Table of electron affinity, surface energy, minimum direct gap and ionisation energy for films with (100) faces that contain phosphorus

The table lists the electron affinity, surface energy, minimum direct gap and ionisation energy of 11 films with (100) faces that contain phosphorus, calculated with PBE in GPAW.

```
crystal         crystal structure    film  electron affinity (eV)  surface energy (J/m²)  minimum direct gap (eV)  ionisation energy (eV)
Na3PSe4(100)              P-42_1c   7.4 Å                     3.7                  0.200                      2.0                   5.615
Al3B2P5(100)                 Imm2   7.2 Å                     4.5                  0.848                      1.1                   5.491
Al5P4N(100)                  Imm2   3.7 Å                     3.8                  0.628                      2.5                   5.939
Al2AsP(100)                 P-4m2  17.9 Å                     4.4                  0.797                      1.4                   5.441
In2AsP(100)                Pmn2_1   4.3 Å                     3.6                  0.410                      1.7                   5.255
In3AsP2(100)                I-4m2   4.3 Å                     3.6                  0.432                      1.6                   5.231
Al2InP3(100)               Cmc2_1   6.0 Å                     4.5                  0.804                      1.7                   5.831
Ga6AsP5(100)                   C2  11.8 Å                     4.0                  0.784                      1.2                   5.199
Al3Sb2P(100)                I-4m2  10.6 Å                     4.4                  0.579                      0.9                   4.824
AlGa2As2P(100)               Imm2   6.0 Å                     4.8                  0.750                      0.8                   5.165
LiBeP(100)                 P4/nmm   7.2 Å                     2.8                  0.704                      1.9                   4.331
```

Of the crystals listed, Al3B2P5(100) has the highest surface energy, at 0.848 J/m², and Na3PSe4(100) the lowest, at 0.200 J/m². Where the surface energy is higher, the electron affinity is usually larger as well. LiBeP(100) runs against this: its surface energy is higher than that of Na3PSe4(100) (0.704 J/m² against 0.200 J/m²), yet its electron affinity is smaller (2.8 eV against 3.7 eV). Averaged over the 6 crystals that contain aluminium, the surface energy is 0.734 J/m², against 0.506 J/m² for the rest.